**Calculated volume per atom and density for crystals of two elements**

The table lists the volume per atom and density of 8 crystals of two elements, calculated with PBEsol in VASP. We obtain the mean atomic mass from the formula, not from the calculations.

```
crystal   structure  volume per atom (Å³)  density (g/cm³)  mean atomic mass (u)
Pt3Ir    Cu3Au type                  14.8             21.8                   194
NaPt        WC type                  16.5             11.0                   109
ScHf        WC type                  22.2              8.3                   112
MnO2         rutile                   9.5              5.1                    29
YSi            Cmcm                  21.1              4.6                    58
InSb3     ReO3 type                  44.3              4.5                   120
KI        CsCl type                  37.9              3.6                    83
K2Pd         P4/mmm                  35.8              2.9                    62
```

A larger volume per atom tends to go with a lower density. Compare NaPt with MnO2: NaPt has the larger volume per atom (16.5 Å³ versus 9.5 Å³) but the higher density (11.0 g/cm³ versus 5.1 g/cm³).

The mean atomic mass explains the result. For NaPt it is 109 u, for MnO2 only 29 u. This difference more than makes up for the larger volume per atom of NaPt, so NaPt has the higher density. InSb3 has the largest volume per atom in the table, 44.3 Å³, and MnO2 the smallest, 9.5 Å³.